**Calculated minimum direct gap and electron affinity for films that contain aluminium**

Listed here are 8 films that contain aluminium with their minimum direct gap and electron affinity. These are calculated values, obtained with r2SCAN+D3(BJ) in GPAW 26.7.0, not measurements. The crystal structures were relaxed beforehand with r2SCAN, a different method from the one used for the values here.

\begin{tabular}{lrrrr}
\hline
crystal & crystal structure & film & minimum direct gap (eV) & electron affinity (eV) \\
\hline
AlGaInP3(010) & Cm & 3.9 Å & 2.47 & 3.581 \\
AlP(10-10) & wurtzite & 16.7 Å & 2.31 & 3.742 \\
AlGa2SbAs2(100) & I-4m2 & 8.2 Å & 1.14 & 3.970 \\
AlGa2As2P(010) & Imm2 & 7.9 Å & 1.80 & 4.061 \\
AlGaPN(11-20) & P3m1 & 8.7 Å & 1.10 & 4.093 \\
AlIn2As3(100) & I-4m2 & 10.5 Å & 1.26 & 4.108 \\
AlGa4As5(010) & Cm & 6.0 Å & 1.02 & 4.800 \\
Al3As2P(11-20) & P3m1 & 6.0 Å & 0.76 & 4.995 \\
\hline
\end{tabular}

The minimum direct gap and the electron affinity tend to run in opposite directions here. Where the minimum direct gap is larger, the electron affinity is mostly smaller. One exception is AlGa2As2P(010). Its minimum direct gap is larger than that of AlGa2SbAs2(100) (1.80 eV against 1.14 eV), yet its electron affinity is larger (4.061 eV against 3.970 eV). Of the crystals listed, AlGaInP3(010) has the largest minimum direct gap, at 2.47 eV, and Al3As2P(11-20) has the smallest minimum direct gap, at 0.76 eV.